Values of electron affinity, band gap and ionisation energy for films with (11-20) faces

This table covers 16 films with (11-20) faces. For each crystal it gives electron affinity, band gap and ionisation energy, as calculated with PBE in SIESTA. Before these calculations, all structures were relaxed with LDA.

```
crystal            crystal structure             film  electron affinity (eV)  band gap (eV)  ionisation energy (eV)
ScAlO3(11-20)                    R3c           10.1 Å                     2.5           3.98                    6.51
ZnCdSe2(11-20)                  P3m1            6.1 Å                     3.5           2.32                    5.87
InGaZnO4(11-20)                  R3m            4.9 Å                     4.4           1.26                    5.62
Zr2HfS6(11-20)                 P-3m1            7.0 Å                     4.6           0.73                    5.29
AlIn4As2P3(11-20)                R3m            4.1 Å                     3.4           1.84                    5.24
ScInCdO4(11-20)                  R3m            8.5 Å                     3.5           1.70                    5.18
ZnHgTeSe(11-20)                  R3m            8.5 Å                     3.6           1.50                    5.11
InAs(11-20)                 wurtzite            8.5 Å                     3.7           1.34                    5.04
Ga2AsP(11-20)                    R3m            9.7 Å                     4.1           0.83                    4.96
Si3Ge(11-20)                    P3m1  7.7 Å, H-capped                     3.1           1.73                    4.81
AlInSbAs(11-20)                 P3m1            8.5 Å                     3.7           1.09                    4.79
Ga2GeTe(11-20)                   R3m            8.3 Å                     3.9           0.64                    4.56
Ge2SnTe2Se(11-20)               P3m1            8.3 Å                     3.9           0.64                    4.51
Li3Sb(11-20)                P6_3/mmc           11.4 Å                     3.3           0.65                    3.96
ScAlN2(11-20)                  P-6m2            7.0 Å                     1.9           1.26                    3.15
BaCuP(11-20)                P6_3/mmc            6.1 Å                     2.3           0.45                    2.77
```

The ionisation energy and the band gap tend to rise together in this table. Compare Zr2HfS6(11-20) with Si3Ge(11-20). The ionisation energy of Zr2HfS6(11-20) is higher: 5.29 eV against 4.81 eV. The band gap of Zr2HfS6(11-20) is smaller: 0.73 eV against 1.73 eV. The ionisation energy ranges from 2.77 eV for BaCuP(11-20) to 6.51 eV for ScAlO3(11-20). The mean ionisation energy is 5.77 eV for crystals that contain oxygen. There are 3 of them. The remaining crystals average 4.62 eV.